**Table of change in volume per atom and maximum gap near the Fermi level for chlorine-doped crystals that contain sulfur**

Each of the 9 chlorine-doped crystals that contain sulfur in the table has its change in volume per atom and maximum gap near the Fermi level from a calculation with PBEsol, run in VASP.

| crystal | crystal structure | defect | change in volume (%) | max. gap near the Fermi level (eV) |
|---|---|---|---|---|
| ZnCd4Se2S3 | R3m | Cl-doped, cell of 30 atoms | 2.1 | 0.283 |
| Zr2SN2 | P6_3/mmc | Cl-doped, cell of 30 atoms | 1.0 | 0.577 |
| Cs6ZnSnS6 | Cm | Cl-doped, cell of 28 atoms | 0.7 | 0.860 |
| CdS | zinc blende | Cl-doped, cell of 32 atoms | 1.8 | 0.960 |
| Zn3Se2S | P3m1 | Cl-doped, cell of 24 atoms | 3.0 | 1.116 |
| Zn3SeS2 | P3m1 | Cl-doped, cell of 24 atoms | 2.9 | 1.294 |
| LaCuSO | P4/nmm | Cl-doped, cell of 32 atoms | 4.0 | 1.302 |
| K2S | antifluorite | Cl-doped, cell of 24 atoms | 3.1 | 1.988 |
| MgZn3S4 | Pm | Cl-doped, cell of 32 atoms | 2.3 | 2.178 |

As a rule, though not without exceptions, a larger maximum gap near the Fermi level goes with a larger change in volume per atom in this table. Cl-doped Cs6ZnSnS6 and Cl-doped ZnCd4Se2S3 go against the tendency. With 0.860 eV against 0.283 eV, the maximum gap near the Fermi level of Cl-doped Cs6ZnSnS6 is larger, while its change in volume per atom, 0.7 %, is smaller than that of Cl-doped ZnCd4Se2S3, 2.1 %. Cl-doped MgZn3S4 and Cl-doped Zn3Se2S also break the trend. The maximum gap near the Fermi level of Cl-doped MgZn3S4 is larger (2.178 eV vs. 1.116 eV), but its change in volume per atom is smaller (2.3 % vs. 3.0 %).